Band gap and effective electron mass computed for crystals that contain lithium

Using FLEUR at the PBE level, we obtain the band gap and effective electron mass for 6 crystals that contain lithium. The table below summarizes them. Before these calculations, we relax the crystal structures with PBEsol.

```
crystal,band gap (eV),electron mass (mₑ)
LiCuF2 (P6_3/mmc),0.661,0.9
Li8PbO6 (R-3),2.604,0.7
Li3AgF4 (Im-3m),1.889,0.5
Li2YInO4 (I-4m2),2.703,0.4
Li3N (P6/mmm),1.105,0.3
LiSbS2 (R-3m),0.951,0.3
```

We find no clear connection between the band gap and the effective electron mass of these crystals. Li2YInO4 shows the largest band gap in the table (2.703 eV), while LiCuF2 shows the smallest (0.661 eV). With PBE, calculated band gaps typically fall below the measured values.